Calculated net spin moment per atom outside the frozen 4f shells, formation energy and volume per atom of crystals of space group R-3m

The following values of the net spin moment per atom outside the frozen 4f shells, formation energy and volume per atom refer to 8 crystals of space group R-3m and were obtained from PBE calculations performed with VASP 6.6.1. The mean atomic mass in the table is not a result of the calculations but follows directly from the chemical formula.

| crystal | net moment per atom, without frozen 4f (μB) | formation energy (eV/atom) | mean atomic mass (u) | volume per atom (Å³) |
|---|---|---|---|---|
| PrCo12B6 | 0.368 | −0.34 | 48.1 | 10.05 |
| DyCo12B6 | 0.369 | −0.35 | 49.2 | 9.88 |
| Sm2Fe15Si2 | 1.499 | −0.06 | 62.9 | 13.32 |
| Pr2Mn15Ga2 | 0.474 | 0.05 | 65.5 | 13.98 |
| Nd2Ga2Co15 | 1.098 | −0.08 | 69.0 | 13.30 |
| Ca2ErGa7Fe2 | 0.000 | −0.34 | 70.6 | 18.43 |
| Dy4Ni9Si4P | 0.000 | −0.72 | 73.4 | 14.35 |
| Ho2Ni14Sn3 | 0.000 | −0.21 | 79.4 | 14.16 |

In general, a higher formation energy goes together with a larger net spin moment per atom outside the frozen 4f shells in this set, although the relation is not strict. The tendency does not hold for Ho2Ni14Sn3 and DyCo12B6. With a formation energy of −0.21 eV/atom, Ho2Ni14Sn3 exceeds DyCo12B6 (−0.35 eV/atom) in this respect, but its net spin moment per atom outside the frozen 4f shells of 0.000 μB is smaller than that of DyCo12B6, which is 0.369 μB. Separating the 3 crystals that contain gallium from the others gives mean formation energy values of −0.12 eV/atom and −0.34 eV/atom respectively.